**Computed pair interaction energy and gap between filled and empty levels of point defects in crystals that contain oxygen**

What follows is a table of 8 point defects in crystals that contain oxygen with their pair interaction energy and gap between filled and empty levels. None of the values is measured. All were calculated at the HSE06 level using the unnamed code.

\begin{tabular}{lrrrr}
\hline
crystal & crystal structure & defect & pair interaction energy, negative for attraction (eV) & gap between filled and empty levels (eV) \\
\hline
BeO & wurtzite & close pair of P dopants, cell of 32 atoms & -4.804 & 3.942 \\
LuVO4 & I4\_1/a & middle pair of Se dopants, cell of 24 atoms & -1.617 & 2.467 \\
LiC2O2 & C2/m & middle pair of P dopants, cell of 50 atoms & -1.419 & 3.091 \\
Si2N2O & Cmc2\_1 & far pair of Nb dopants, cell of 40 atoms & -0.420 & 1.883 \\
Mg2GeO4 & spinel & middle pair of Cd dopants, cell of 56 atoms & -0.176 & 4.486 \\
Y3TaO7 & Cmcm & far pair of La dopants, cell of 44 atoms & -0.030 & 5.278 \\
GaAgO2 & R-3m & close pair of Al dopants, cell of 52 atoms & -0.015 & 2.161 \\
Ca2Ta2O7 & Fd-3m & far pair of S dopants, cell of 44 atoms & 0.445 & 2.348 \\
\hline
\end{tabular}

We see no systematic link between the gap between filled and empty levels and the pair interaction energy among these crystals. The pair interaction energy spans from −4.804 eV for BeO (close pair of P dopants) up to 0.445 eV for Ca2Ta2O7 (far pair of S dopants).